Calculated mean nearest-neighbour distance and phonon-limited resistivity at 300 K for crystals of three elements

This table records the mean nearest-neighbour distance and phonon-limited resistivity at 300 K obtained for 9 crystals of three elements. All values were calculated with PBEsol in the unnamed plane-wave code.

```
crystal                mean nearest-neighbour distance (Å)  resistivity from phonons at 300 K (μΩ cm)
MgAgSn (half-Heusler)                                 2.79                                          7
MgAuSn (half-Heusler)                                 2.78                                          7
AlGaIr2 (P4/mmm)                                      2.60                                          9
Al4CuRh5 (P4/mmm)                                     2.54                                          9
TiAlCu2 (P4mm)                                        2.53                                         23
Sc3AlN (Pm-3m)                                        2.37                                         20
HfTiB2 (P4/mmm)                                       2.32                                         10
Ti4C3O (Cmmm)                                         2.12                                         15
InNi3N (Pm-3m)                                        2.07                                         32
```

As a tendency, the phonon-limited resistivity at 300 K was lower for crystals with a larger mean nearest-neighbour distance. TiAlCu2 and HfTiB2 did not follow this tendency. TiAlCu2 had the larger mean nearest-neighbour distance of the two (2.53 Å against 2.32 Å), but its phonon-limited resistivity at 300 K of 23 μΩ cm was higher than the 10 μΩ cm of HfTiB2. The mean nearest-neighbour distance of Al4CuRh5 (2.54 Å) was close to that of TiAlCu2 (2.53 Å). Their phonon-limited resistivity at 300 K, however, was clearly different, at 9 μΩ cm and 23 μΩ cm.